# Point defects in crystals that contain caesium: maximum atomic spin moment and maximum gap near the Fermi level

This table gives maximum atomic spin moment and maximum gap near the Fermi level for 12 point defects in crystals that contain caesium. Calculations done in GPAW at the HSE06@PBE level. Relaxation was done separately, with PBEsol.

| crystal | crystal structure | defect | max. spin moment of an atom (μB) | max. gap near the Fermi level (eV) |
|---|---|---|---|---|
| CsI3 | Pnma | Te-doped, cell of 32 atoms | 0.154 | 1.2 |
| CsRbB2C14 | Imm2 | B vacancy, cell of 35 atoms | 0.289 | 1.6 |
| Cs6ZnSnS6 | Cm | P-doped, cell of 28 atoms | 0.244 | 1.6 |
| CsCdBr3 | P6_3/mmc | Au-doped, cell of 30 atoms | 0.355 | 1.7 |
| Cs3ZnBr5 | I4/mcm | Ga-doped, cell of 36 atoms | 0.263 | 2.5 |
| CsHClF | Ima2 | S-doped, cell of 32 atoms | 0.425 | 2.9 |
| CsBrF4 | Immm | S-doped, cell of 24 atoms | 0.397 | 3.2 |
| Cs2BrCl | P4/mmm | Cl interstitial, +1.2% biaxial strain in the (001) plane, cell of 33 atoms | 0.196 | 3.3 |
| CsHSO4 | P2_1/c | N-doped, cell of 28 atoms | 0.276 | 4.2 |
| CsCl | CsCl type | F interstitial, cell of 33 atoms | 0.295 | 4.5 |
| Cs2ClF | R-3m | F vacancy, −1.2% biaxial strain in the (0001) plane, cell of 27 atoms | 0.011 | 5.0 |
| Cs2HfF6 | P-3m1 | F vacancy, cell of 26 atoms | 0.210 | 7.1 |

The F vacancy in Cs2HfF6 has the largest maximum gap near the Fermi level in the table, 7.1 eV. Te-doped CsI3 has the smallest, 1.2 eV. Maximum gap near the Fermi level shows no clear dependence on maximum atomic spin moment in these rows. Average maximum gap near the Fermi level: 4.5 eV over the 4 crystals that contain fluorine, 2.6 eV over all others.